## Survey of gap between filled and empty levels and maximum shift of a host atom across point defects in crystals that contain oxygen

The gap between filled and empty levels and maximum shift of a host atom tabulated here were calculated for 11 point defects in crystals that contain oxygen. The calculations used PBE and were run in VASP 6.6.1.

```
crystal     crystal structure                                               defect  gap between filled and empty levels (eV)  max. shift of a host atom (Å)
Mg3Zn2O5                 R-3m                     H interstitial, cell of 41 atoms                                       0.0                           0.34
SrZrNb2O8                  C2                    Zr interstitial, cell of 25 atoms                                       0.1                           0.31
Ti2SnPb3O9               Cmm2           O vacancy (next to 2 Ti), cell of 29 atoms                                       0.6                           0.29
TaAgO3                   R-3c                     H interstitial, cell of 31 atoms                                       0.0                           0.26
ZrGeSn2O8                 I-4           Sn vacancy (4-fold site), cell of 23 atoms                                       0.3                           0.20
Si3SnO8                  Cmmm           O vacancy (next to 3 Si), cell of 23 atoms                                       2.0                           0.15
Cd2Sn3O8                 C2/m                  Sn-on-Cd antisite, cell of 26 atoms                                       0.8                           0.13
MgAl4CdO8               F-43m  O vacancy (next to 3 Al and 1 Mg), cell of 27 atoms                                       1.8                           0.12
Mg4SiSnO8               F-43m           O vacancy (next to 1 Si), cell of 27 atoms                                       1.2                           0.12
SnO2                 P4_2/mnm                         Sn vacancy, cell of 23 atoms                                       0.0                           0.11
AlGaIn2O6               P-6m2           O vacancy (next to 3 Al), cell of 29 atoms                                       0.0                           0.06
```

The gap between filled and empty levels and the maximum shift of a host atom do not appear to be related in any consistent way here. The maximum shift of a host atom ranges from 0.06 Å for the O vacancy in AlGaIn2O6 up to 0.34 Å for the H interstitial in Mg3Zn2O5.